# Computed mean nearest-neighbour distance and net spin moment per atom of crystals that contain rhenium

For 11 crystals that contain rhenium we calculated the mean nearest-neighbour distance and net spin moment per atom with PBEsol in GPAW 26.7.0, and the results are gathered in the table below.

| crystal | mean nearest-neighbour distance (Å) | net moment per atom (μB) |
|---|---|---|
| ReWPb2O6 (Fm-3m) | 2.1413 | 0.013 |
| AlFeRe2 (Pmmm) | 2.5218 | 0.200 |
| MnCd2Re5Ge4 (Cmmm) | 2.5925 | 0.234 |
| Cs2ReCl6 (Fm-3m) | 2.6322 | 0.333 |
| K2ReCl6 (Fm-3m) | 2.5911 | 0.333 |
| Fe3Pt2Re3 (Amm2) | 2.5402 | 0.419 |
| Mn2ReSnC (P4/mmm) | 2.1295 | 0.526 |
| Mn3Cd2Re3Ge4 (Cmmm) | 2.5531 | 0.608 |
| Fe2ReSi (Heusler) | 2.4805 | 0.652 |
| Co2ReSi (Heusler) | 2.4810 | 0.684 |
| Mn3Zn4Re (P4/mmm) | 2.5563 | 1.186 |

In this table the mean nearest-neighbour distance and the net spin moment per atom show no clear relation to each other. Mn3Zn4Re shows the largest net spin moment per atom in this set, 1.186 μB, and ReWPb2O6 the smallest, 0.013 μB.